Point defects in crystals that contain arsenic: change in volume per atom, substitution energy and distance to the site's neighbours

For 9 point defects in crystals that contain arsenic, we calculated the change in volume per atom, substitution energy and distance to the site's neighbours. The calculations used PET-OMAD-S+D3(BJ) and were carried out in UPET 0.3.1.

| crystal | crystal structure | defect | change in volume (%) | substitution energy (eV) | mean distance to neighbours (Å) |
|---|---|---|---|---|---|
| AlBAs2 | R3m | Si-doped, cell of 28 atoms | -1.2 | 1.158 | 1.98 |
| In5As4P | R3m | Ge-doped, cell of 30 atoms | -1.0 | 0.570 | 2.46 |
| Al2Ga3SbAs4 | R3m | P-doped, cell of 30 atoms | -0.8 | -0.158 | 2.38 |
| AlInAsP | P3m1 | Si-doped, cell of 36 atoms | -0.3 | 0.942 | 2.36 |
| Al3Ga2InAs3P3 | Cm | S-doped, cell of 36 atoms | 0.0 | -0.744 | 2.47 |
| AlGa2As2P | Imm2 | Se-doped, cell of 30 atoms | 0.2 | -0.427 | 2.51 |
| MgGa2SnAs4 | I-42m | Hg-doped, cell of 40 atoms | 0.9 | 1.128 | 2.59 |
| AlGaIn2As4 | R3m | Hg-doped, cell of 32 atoms | 1.1 | 1.122 | 2.58 |
| Al3BAs4 | Amm2 | Zn-doped, cell of 32 atoms | 2.3 | -1.352 | 2.47 |

As a rule, the distance to the site's neighbours is larger where the change in volume per atom is larger. Si-doped AlInAsP and Ge-doped In5As4P go against this tendency. Si-doped AlInAsP has the larger change in volume per atom, -0.3 % against -1.0 %. Yet its distance to the site's neighbours is smaller, 2.36 Å against 2.46 Å. Split the table in two. The 5 crystals that contain gallium average 2.51 Å in distance to the site's neighbours, and the remaining ones average 2.32 Å.